### Change in volume per atom and substitution energy for a set of titanium-doped crystals

The change in volume per atom and substitution energy of 16 titanium-doped crystals were calculated with SevenNet at the SevenNet-l3i5 level and are collected in the table.

| crystal | crystal structure | defect | change in volume (%) | substitution energy (eV) |
|---|---|---|---|---|
| MnB2 | P6/mmm | Ti-doped, cell of 24 atoms | 3.104 | −2.09 |
| VMoB4 | Pmmm | Ti-doped, cell of 24 atoms | 0.806 | −1.23 |
| BaHfN2 | P4/nmm | Ti-doped, cell of 32 atoms | −1.248 | 0.41 |
| CaNiH3 | cubic perovskite | Ti-doped, cell of 35 atoms | −3.054 | 1.58 |
| ZrHfSi2S2 | P4mm | Ti-doped, cell of 24 atoms | −1.388 | 0.65 |
| Al3AsP2 | P3m1 | Ti-doped, cell of 24 atoms | 0.624 | −0.01 |
| ZrV2 | cubic Laves | Ti-doped, cell of 24 atoms | −1.374 | 0.04 |
| ZrO2 | I4_1/amd | Ti-doped, cell of 30 atoms | −2.191 | 1.09 |
| LuVS4 | I4_1/amd | Ti-doped, cell of 36 atoms | 0.836 | −1.04 |
| NbC | I4/mmm | Ti-doped, −0.8% biaxial strain in the (001) plane, cell of 32 atoms | −0.305 | −1.12 |
| ZrRuAs | P-62m | Ti-doped, cell of 27 atoms | −0.906 | 0.38 |
| ZrZnNi4 | F-43m | Ti-doped, cell of 24 atoms | −1.345 | 0.41 |
| La2O3 | Ia-3 | Ti-doped, cell of 40 atoms | −3.171 | 2.14 |
| ZrTa4C5 | C2/m | Ti-doped, cell of 30 atoms | −0.553 | −0.77 |
| ScN | rock salt | Ti-doped, cell of 32 atoms | −1.163 | 0.34 |
| ZrHfN2 | P-6m2 | Ti-doped, cell of 36 atoms | −0.777 | 0.53 |

The highest substitution energy belongs to Ti-doped La2O3 (2.14 eV), the lowest substitution energy to Ti-doped MnB2 (−2.09 eV). The change in volume per atom generally runs against the substitution energy: where one is higher, the other is usually smaller. Compare Ti-doped ZrHfN2 and Ti-doped ZrV2: 0.53 eV against 0.04 eV for the substitution energy, but −0.777 % against −1.374 % for the change in volume per atom, so the change in volume per atom of Ti-doped ZrHfN2 is larger despite its higher substitution energy. Of the crystals listed, 3 contain vanadium. Their mean substitution energy is −0.74 eV, compared with 0.27 eV for the rest.

Only neutral defects are considered, and atoms are exchanged with the pure elements.